In the table, 12 crystals of four elements are given with their effective hole mass and mean nearest-neighbour distance, which were obtained from LDA calculations in SIESTA 5.4.2.

| crystal | hole mass (mₑ) | mean nearest-neighbour distance (Å) |
|---|---|---|
| CsRb2TaO8 (I-42m) | 3.7 | 1.85 |
| AlGa6InO12 (P1) | 3.3 | 1.86 |
| Ta3NbN4O4 (Cm) | 1.0 | 1.93 |
| TaNb3N4O4 (Cm) | 1.1 | 1.94 |
| Sc2TaNbO8 (Immm) | 1.9 | 1.98 |
| BaTaNO2 (P4mm) | 0.5 | 2.13 |
| K8SiSn3O12 (Pm) | 3.4 | 2.13 |
| MgZnHgS3 (P3m1) | 0.4 | 2.39 |
| Mg4Te2SeS (P4mm) | 0.5 | 2.65 |
| Sn2Pb2Se3S (Pm) | 0.3 | 2.78 |
| NaBiPI (R3m) | 0.4 | 2.89 |
| RbNaPb2Br6 (P4/mmm) | 0.1 | 3.13 |

Crystals with a larger mean nearest-neighbour distance tend to have a smaller effective hole mass. An exception is found for K8SiSn3O12 and Ta3NbN4O4: the mean nearest-neighbour distance of K8SiSn3O12 is larger (2.13 Å against 1.93 Å), yet its effective hole mass is larger (3.4 mₑ against 1.0 mₑ). The mean nearest-neighbour distance of RbNaPb2Br6, 3.13 Å, is the largest value in the table. At the other end, 1.85 Å is obtained for CsRb2TaO8.

Not all of these crystals are necessarily possible to make. Calculations of this kind cannot show this, and some of the crystals exist only on paper.